Listed are 10 crystals of space group P2_1/c. For each, Debye temperature, entropy at 298 K, Poisson's ratio and shear modulus were calculated with PBEsol, using VASP.

```
crystal  elastic Debye temperature (K)  entropy at 298 K (J/(K·mol of atoms))  Poisson's ratio  shear modulus (GPa)
FeAsS                              612                                  20.38             0.19                  130
OsAsS                              455                                  23.68             0.23                  124
OsP4                               548                                  19.22             0.24                  116
RuP4                               624                                  18.58             0.23                  108
HfO2                               471                                  18.31             0.28                  105
TiO2                               736                                  14.05             0.28                  102
ZrO2                               576                                  16.75             0.28                   91
PdPtAs4                            362                                  30.16             0.27                   76
HfS2                               312                                  29.06             0.25                   44
CdP4                               338                                  28.49             0.30                   30
```

Among the crystals listed, Poisson's ratio is highest for CdP4 and lowest for FeAsS, with 0.30 and 0.19 respectively. A higher Poisson's ratio mostly goes with a lower shear modulus. One exception: Poisson's ratio is 0.28 for HfO2 and 0.25 for HfS2, while shear modulus is 105 GPa for HfO2 and 44 GPa for HfS2, so the shear modulus of HfO2 is higher despite its higher Poisson's ratio. A further exception is TiO2, which has the higher Poisson's ratio (0.28 against 0.27 for PdPtAs4), yet its shear modulus is higher than that of PdPtAs4 (102 GPa against 76 GPa). The 3 crystals that contain sulfur have a mean Poisson's ratio of 0.22. For the others, the mean is 0.27.